Table of substitution energy, distance to the site's neighbours and change in volume per atom for point defects in crystals that contain tungsten

For 20 point defects in crystals that contain tungsten, the substitution energy, distance to the site's neighbours and change in volume per atom were calculated with PET-OMAD-S in UPET and collected in the table below.

| crystal | crystal structure | defect | substitution energy (eV) | mean distance to neighbours (Å) | change in volume (%) |
|---|---|---|---|---|---|
| WN | WC type | As-doped, cell of 36 atoms | 3.5 | 2.41 | 3.81 |
| WMoO6 | P4cc | Ta-doped, cell of 32 atoms | -1.6 | 1.92 | 3.26 |
| Nb2WSi3C6 | P3m1 | As-doped, cell of 48 atoms | 1.8 | 2.23 | 2.87 |
| Ti2Al9W | P4/mmm | Sc-doped, cell of 24 atoms | -0.4 | 2.84 | 1.47 |
| TaWMoP3 | P3m1 | Zr-doped, cell of 24 atoms | -0.6 | 2.56 | 1.19 |
| W2MoSi6 | Fmmm | Ga-doped, cell of 27 atoms | 0.6 | 2.64 | 0.64 |
| WMoSi4 | P2 | Ta-doped, cell of 36 atoms | -0.4 | 2.63 | 0.60 |
| NbWMo | P3m1 | Zr-doped, cell of 27 atoms | 0.4 | 2.80 | 0.59 |
| WMo2Si6 | C222 | Ga-doped, cell of 36 atoms | 0.3 | 2.63 | 0.42 |
| TiWSi4 | F222 | Ta-doped, cell of 36 atoms | 0.5 | 2.81 | 0.39 |
| TiWCS | P-6m2 | Ta-doped, cell of 32 atoms | -1.5 | 2.17 | 0.29 |
| CrAl10W | P312 | Ge-doped, cell of 36 atoms | 0.7 | 2.78 | 0.17 |
| W5Si6Ge4 | Cm | As-doped, cell of 30 atoms | 0.3 | 2.67 | 0.10 |
| Ta3WMo3 | R3m | Nb-doped, −2.25% biaxial strain in the (0001) plane, cell of 28 atoms | 0.2 | 2.93 | 0.00 |
| WGe2 | I4/mmm | Ga-doped, cell of 27 atoms | -0.1 | 2.71 | -0.03 |
| HfWO5 | Pmma | Mo-doped, cell of 28 atoms | 1.0 | 1.90 | -0.17 |
| WSi2 | I4/mmm | V-doped, −2.4% biaxial strain in the (001) plane, cell of 27 atoms | -0.5 | 2.56 | -0.25 |
| TaW2Mo2C5 | P3m1 | V-doped, cell of 40 atoms | 0.0 | 2.16 | -0.59 |
| TaW2N3 | R32 | Ti-doped, +2% biaxial strain in the (0001) plane, cell of 24 atoms | -1.8 | 2.19 | -0.71 |
| TaNb2Ru2W | P4mm | V-doped, cell of 24 atoms | 0.3 | 2.71 | -1.14 |

Of all entries, Nb-doped Ta3WMo3 had the largest distance to the site's neighbours, at 2.93 Å, and Mo-doped HfWO5 the smallest, at 1.90 Å. Knowing the distance to the site's neighbours of a crystal here gave no clear indication of its substitution energy. All defects were treated as neutral. Their energies refer to atoms exchanged with the pure elements.